The densities of states near the Fermi level of crystals that contain tin from calculation

For 11 crystals that contain tin, the densities of states near the Fermi level were computed at the optB88-vdW level with SIESTA 5.4.2. The values are given in the table. All calculations used structures previously relaxed with r2SCAN. Unlike the other columns, the mean atomic mass was derived from the formula rather than calculated.

| crystal | DOS within 0.2 eV of the Fermi level (states/eV per atom) | mean atomic mass (u) |
|---|---|---|
| HgSnPb2Te4 (P2/m) | 0.2 | 156 |
| Ag3Sn (Fm-3m) | 0.2 | 111 |
| Pd3Sn (Fm-3m) | 0.4 | 109 |
| Ge3Sn (Fm-3m) | 0.6 | 84 |
| Ge3Sn2C (P3m1) | 0.1 | 78 |
| Cu5Sn (R32) | 0.3 | 73 |
| Si5GeSn2 (P3m1) | 0.2 | 56 |
| Si7Sn3 (I-4m2) | 0.1 | 55 |
| Si3Sn (Fm-3m) | 0.5 | 51 |
| BaSc2SnO6 (P4/mmm) | 0.7 | 44 |
| GaSnH5 (Immm) | 0.2 | 28 |

Within this set of crystals, the density of states near the Fermi level showed no clear dependence on the mean atomic mass.